## Bulk modulus and elastic constant C13 for crystals that contain silicon

For 13 crystals that contain silicon, the bulk modulus and elastic constant C13 were calculated in tblite at the GFN1-xTB level and are listed in the table.

```
crystal           bulk modulus (GPa)  C13 (GPa)
SiGe11 (P3m1)                  70.17      39.17
SiGe3Sn6 (R3m)                 57.42      42.86
SiGe2 (P3m1)                   73.50      43.21
Si8Ge3Sn (P3m1)                75.27      47.16
Si4Ge5Pb (I-4m2)               69.03      53.98
Si4GeSnC2 (P3m1)               97.70      68.11
Si4GeC5 (P3m1)                196.69      81.90
Si5SnC6 (P3m1)                200.50      82.39
Si2PbN4 (R3m)                 158.09      82.71
Si4GeC5 (I-4m2)               196.81     135.98
SiC7 (P3m1)                   397.88     153.14
ZrSi5N8 (I-4)                 194.29     160.86
SiC5 (P-3m1)                  361.37     163.60
```

The elastic constant C13 mostly follows the bulk modulus. A crystal whose bulk modulus is higher usually also has a higher elastic constant C13. Si5SnC6 and ZrSi5N8 break the pattern. Si5SnC6 has the higher bulk modulus, 200.50 GPa to 194.29 GPa, but its elastic constant C13 is lower, 82.39 GPa to 160.86 GPa. SiGe2 and Si4Ge5Pb form a further exception. SiGe2's bulk modulus is higher, at 73.50 GPa against 69.03 GPa, and still its elastic constant C13 is lower: 43.21 GPa against 53.98 GPa for Si4Ge5Pb. Close in bulk modulus (200.50 GPa against 196.81 GPa), Si5SnC6 and Si4GeC5 (I-4m2) still differ clearly in elastic constant C13 (82.39 GPa against 135.98 GPa). The highest elastic constant C13 in the table belongs to SiC5 (163.60 GPa), the lowest to SiGe11 (39.17 GPa). The 8 crystals that contain germanium have a mean elastic constant C13 of 64.05 GPa, the others one of 128.54 GPa.